# Overview of the effective electron mass and effective hole mass of crystals of space group Cm

This table gives the effective electron mass and effective hole mass of 12 crystals of space group Cm. All values were calculated with PBE using CP2K.

```
crystal      electron mass (mₑ)  hole mass (mₑ)
LuY3O6                      0.8           0.912
NaLaZr2O6                   0.8           1.497
Tl3AsSeS2                   0.6           0.695
Li4SiGeO6                   0.6           2.760
Lu2SiGeO7                   0.4           3.109
Sc3GaIn2N6                  0.3           1.084
Mg2Zn3CdO6                  0.2           0.637
Al2GaInSe6                  0.2           0.738
Al2SbAs                     0.1           0.193
AlGaIn2P4                   0.1           0.189
MnZn5Te4Se2                 0.1           0.213
Al2GaAs3                    0.1           0.169
```

The effective electron mass and the effective hole mass mostly rise together in this table: a larger effective electron mass usually goes with a larger effective hole mass. This does not hold for LuY3O6 and Lu2SiGeO7. Although the effective electron mass of LuY3O6 is larger (0.8 mₑ compared with 0.4 mₑ), its effective hole mass of 0.912 mₑ is smaller than the 3.109 mₑ of Lu2SiGeO7. In this set, the effective hole mass is largest for Lu2SiGeO7 and smallest for Al2GaAs3. I find a mean effective hole mass of 1.783 mₑ for the 5 crystals that contain oxygen, and 0.469 mₑ for the rest.